Values of density of states near the Fermi level and Fermi velocity were calculated for 8 crystals that contain fluorine using PBE in FLEUR and are tabulated here. The crystal structures were relaxed with PBEsol before these calculations.

```
crystal  structure  DOS within 0.2 eV of the Fermi level (states/eV per atom)  mean Fermi velocity (×10⁵ m/s)
Ta2F          Fmmm                                                        0.6                             5.1
La2CF         R-3m                                                        0.4                             5.6
Pb2SbF      P4/mmm                                                        0.3                             5.5
Ni2PF         R-3m                                                        0.4                             2.4
Cu2PF         R-3m                                                        0.3                             5.8
Ga2SbF        R-3m                                                        0.2                             8.7
TaSF2       P4/mmm                                                        0.5                             5.1
Nb2F          Fmmm                                                        0.6                             5.2
```

Crystals with a higher Fermi velocity tend to have a lower density of states near the Fermi level, though not without exception. The tendency does not hold for Nb2F and Ni2PF. Although Nb2F has a higher Fermi velocity (5.2 ×10⁵ m/s against 2.4 ×10⁵ m/s), its density of states near the Fermi level is higher (0.6 states/eV per atom against 0.4 states/eV per atom).